### Calculated formation energy, mean nearest-neighbour distance and density of crystals that contain platinum

This table contains formation energy, mean nearest-neighbour distance and density of 8 crystals that contain platinum, computed at the WC level with SIESTA 5.4.2. The mean atomic mass was obtained from the formula, not from the calculations.

```
crystal,structure,formation energy (eV/atom),mean nearest-neighbour distance (Å),mean atomic mass (u),density (g/cm³)
Rb2PtCl6,Fm-3m,-1.45,2.59,64,4.012
Mn3Zn4Pt,Cmmm,-0.13,2.62,78,9.686
NiPtSiGe,Pm,-0.51,2.37,89,10.319
ZrPtSn2Se8,C2/m,-0.58,2.62,96,6.189
AlGa7Pt4,Amm2,-0.60,2.57,108,10.215
PdPtSi,I-4m2,-0.67,2.47,110,11.847
MgIn3Pt2,R3m,-0.50,2.73,126,9.792
Ag3Pt,Cu3Au type,0.02,2.85,130,13.168
```

Crystals with a higher density mostly have a higher mean atomic mass as well. An exception is seen for NiPtSiGe and MgIn3Pt2: NiPtSiGe has the higher density of the two (10.319 g/cm³ against 9.792 g/cm³), yet its mean atomic mass is lower (89 u against 126 u). Density is mean atomic mass divided by volume per atom. For MgIn3Pt2, the volume per atom is 21.45 Å³, against 14.26 Å³ for NiPtSiGe, and this difference outweighs the heavier atoms of MgIn3Pt2. MgIn3Pt2 is therefore the less dense. Values of mean atomic mass of 78 u for Mn3Zn4Pt and 126 u for MgIn3Pt2 are found, despite nearly equal values of density of 9.686 g/cm³ and 9.792 g/cm³. The density is highest for Ag3Pt and lowest for Rb2PtCl6, with values of 13.168 g/cm³ and 4.012 g/cm³ respectively.